**Densities of states near the Fermi level for crystals that contain antimony**

We calculated the densities of states near the Fermi level of 6 crystals that contain antimony. The method was AM05, and the program was SIESTA 5.4.2. The results are in the table. Before these calculations, the structures were relaxed with r2SCAN. The mean atomic mass was not a result of the calculations. It followed from the formula.

| crystal | DOS within 0.2 eV of the Fermi level (states/eV per atom) | mean atomic mass (u) |
|---|---|---|
| TiSbO3 (R3m) | 0.705 | 43.5 |
| AuSn8Sb (C222) | 0.474 | 126.8 |
| LaPd2Sb2 (P4/nmm) | 0.370 | 119.1 |
| In4SbAs2N (Pmm2) | 0.138 | 93.1 |
| Ga4SbAs2N (Pmm2) | 0.134 | 70.6 |
| Al4SbAs2N (Pmm2) | 0.070 | 49.2 |

In these crystals, the density of states near the Fermi level did not follow the mean atomic mass in any clear way.